Survey of surface energy and mean nearest-neighbour distance across films that contain platinum

The table below gives the surface energy and mean nearest-neighbour distance of 19 films that contain platinum, calculated with PET-OMat-S in UPET.

\begin{tabular}{lrrrr}
\hline
crystal & crystal structure & film & surface energy (J/m²) & mean nearest-neighbour distance (Å) \\
\hline
K2PtBr6(111) & Fm-3m & 12.2 Å & 0.04 & 2.74 \\
La2AuPt(010) & Amm2 & 5.9 Å & 0.86 & 2.96 \\
PdPtSi4(11-20) & R-3m & 6.5 Å & 0.93 & 2.50 \\
PtGe(010) & Pnma & 7.5 Å & 1.02 & 2.49 \\
NiPtGe2(100) & Pmn2\_1 & 7.3 Å & 1.12 & 2.41 \\
NiPtGe(100) & Pmmn & 7.0 Å & 1.13 & 2.38 \\
ZnPt(001) & P2\_13 & 7.3 Å & 1.14 & 2.55 \\
Pd5PtSi3(010) & Amm2 & 5.6 Å & 1.40 & 2.40 \\
Al6Ni2CuPt(11-20) & P3m1 & 6.1 Å & 1.40 & 2.44 \\
Al2Cu2Pt(001) & C2/m & 17.8 Å & 1.51 & 2.53 \\
Al2NiPt(100) & Pmn2\_1 & 8.3 Å & 1.57 & 2.49 \\
TiAl3CuPt(010) & Amm2 & 7.4 Å & 1.67 & 2.59 \\
CoCu5Pt(010) & Cm & 5.2 Å & 1.74 & 2.43 \\
FeNi2Pt(110) & Pmmm & 8.5 Å & 1.79 & 2.51 \\
ZrPtSi2(010) & Pmc2\_1 & 6.9 Å & 2.06 & 2.52 \\
Pt2Mo(001) & Immm & 16.5 Å & 2.11 & 2.74 \\
TiPtSi(010) & Pnma & 9.4 Å & 2.12 & 2.47 \\
Ni3Pt2(001) & C2/m & 12.4 Å & 2.14 & 2.53 \\
Co5Pt(001) & P2/m & 12.2 Å & 2.27 & 2.48 \\
\hline
\end{tabular}

Within this set, knowing the mean nearest-neighbour distance of a crystal says little about its surface energy. PdPtSi4(11-20) and Co5Pt(001) are practically level in mean nearest-neighbour distance, with 2.50 Å and 2.48 Å, yet their surface energy differs clearly, being 0.93 J/m² for the former and 2.27 J/m² for the latter. The mean nearest-neighbour distance ranges from 2.38 Å for NiPtGe(100) up to 2.96 Å for La2AuPt(010).